Calculated minimum direct gap, surface energy, electron affinity and ionisation energy for films that contain calcium

Using CP2K 2026.2 at the LDA level, we computed the minimum direct gap, surface energy, electron affinity and ionisation energy of 6 films that contain calcium. The table collects these results.

```
crystal,crystal structure,film,minimum direct gap (eV),surface energy (J/m²),electron affinity (eV),ionisation energy (eV)
CaSO4(100),Cmcm,3.5 Å,5.077,0.509,2.3,7.370
CaCl2(311),fluorite,10.0 Å,4.861,0.510,3.3,8.186
Ca2IN(11-20),R-3m,3.8 Å,1.444,0.543,2.1,3.538
CaMoO4(001),I4_1/a,8.3 Å,3.326,0.727,4.4,7.717
Ca2ZnN2(100),I4/mmm,3.6 Å,0.602,1.103,1.4,1.996
CaSnO3(10-11),R-3,4.5 Å,2.697,1.135,2.4,4.912
```

Crystals with a higher ionisation energy mostly have a larger electron affinity as well, although this is a tendency rather than a strict rule. CaSO4(100) and CaSnO3(10-11) go against this. The ionisation energy is higher for CaSO4(100) (7.370 eV) than for CaSnO3(10-11) (4.912 eV), whereas the electron affinity of CaSO4(100), 2.3 eV, is smaller than that of CaSnO3(10-11), 2.4 eV. The electron affinity ranges from 1.4 eV for Ca2ZnN2(100) to 4.4 eV for CaMoO4(001).